**Point defects in crystals that contain carbon: distance to the site's neighbours and change in volume per atom**

Using SevenNet with SevenNet-l3i5, the distance to the site's neighbours and change in volume per atom were calculated for 15 point defects in crystals that contain carbon. The table shows the results.

<table>
<tr><th>crystal</th><th>crystal structure</th><th>defect</th><th>mean distance to neighbours (Å)</th><th>change in volume (%)</th></tr>
<tr><td>Na2MgC2O6</td><td>R-3</td><td>Cl-doped, cell of 44 atoms</td><td>1.856</td><td>4.891</td></tr>
<tr><td>CO2</td><td>P4_12_12</td><td>12.5% Sb</td><td>2.031</td><td>17.408</td></tr>
<tr><td>Cs4PdPtC4</td><td>P-3m1</td><td>Cu-doped, cell of 40 atoms</td><td>1.919</td><td>−0.600</td></tr>
<tr><td>HfC</td><td>rock salt</td><td>12.5% W</td><td>2.243</td><td>−2.505</td></tr>
<tr><td>NbC</td><td>I4/mmm</td><td>Mo-doped, −0.8% biaxial strain in the (001) plane, cell of 32 atoms</td><td>2.213</td><td>−0.234</td></tr>
<tr><td>Sc4C3</td><td>R-3m</td><td>8.33% N</td><td>2.397</td><td>−1.388</td></tr>
<tr><td>Nb3W2C2N3</td><td>P3m1</td><td>12.5% B</td><td>2.282</td><td>0.524</td></tr>
<tr><td>Si5C</td><td>P3m1</td><td>B-doped, cell of 24 atoms</td><td>2.022</td><td>−4.526</td></tr>
<tr><td>Ti3Nb2CN4</td><td>C2/m</td><td>16.7% Hf</td><td>2.205</td><td>2.232</td></tr>
<tr><td>Ti4CN3</td><td>R-3m</td><td>16.7% O</td><td>2.208</td><td>0.744</td></tr>
<tr><td>Ti6CN5</td><td>P2/m</td><td>8.33% V</td><td>2.112</td><td>−0.778</td></tr>
<tr><td>Zr2InC</td><td>P6_3/mmc</td><td>25% Al</td><td>3.211</td><td>−1.327</td></tr>
<tr><td>Ti4WC5</td><td>R-3m</td><td>20% S</td><td>2.508</td><td>8.814</td></tr>
<tr><td>Nb3VC2N2</td><td>P-6m2</td><td>16.7% Bi</td><td>2.791</td><td>14.800</td></tr>
<tr><td>Mg2C3</td><td>Pnnm</td><td>Ba-doped, cell of 30 atoms</td><td>2.721</td><td>5.424</td></tr>
</table>

For these crystals, the change in volume per atom does not follow the distance to the site's neighbours in any clear way. CO2 with 12.5% Sb has the largest change in volume per atom in the table, 17.408 %, and B-doped Si5C the smallest, −4.526 %. With almost equal distance to the site's neighbours, 2.031 Å for CO2 with 12.5% Sb and 2.022 Å for B-doped Si5C, the two crystals still differ clearly in change in volume per atom, 17.408 % against −4.526 %.